Table of reflectance at 589 nm and median optical transition energy for crystals of three elements

The reflectance at 589 nm and median optical transition energy of 8 crystals of three elements are given below. These values come from calculations with r2SCAN (shifted to the DD-r2SCANH gap) in VASP 6.6.1. The calculations do not produce the mean atomic mass. That value is fixed by the composition of each crystal.

```
crystal,reflectance at 589 nm (%),median optical transition energy (eV),mean atomic mass (u)
KCdF3 (cubic perovskite),2,19.7,41.7
RbCdF3 (cubic perovskite),3,20.0,51.0
CsCdF3 (cubic perovskite),4,17.9,60.5
SrBi2O6 (P-31m),11,9.6,66.8
SiGe6O8 (F-43m),11,8.4,39.5
SiPb6O8 (F-43m),13,7.3,93.3
SiSn6O8 (F-43m),15,6.5,57.9
CdGeP2 (I-42d),34,4.5,61.7
```

The highest reflectance at 589 nm in the table belongs to CdGeP2, at 34 %. The lowest belongs to KCdF3, at 2 %. Next we compare the median optical transition energy with the reflectance at 589 nm. Crystals with a higher median optical transition energy mostly have a lower reflectance at 589 nm.

An exception to the trend: RbCdF3 has a higher median optical transition energy than KCdF3 (20.0 eV against 19.7 eV), but a higher reflectance at 589 nm (3 % against 2 %). Look at KCdF3 2 %, RbCdF3 3 %, CsCdF3 4 %. The crystals differ only in one element, which descends its group. The reflectance at 589 nm increases throughout.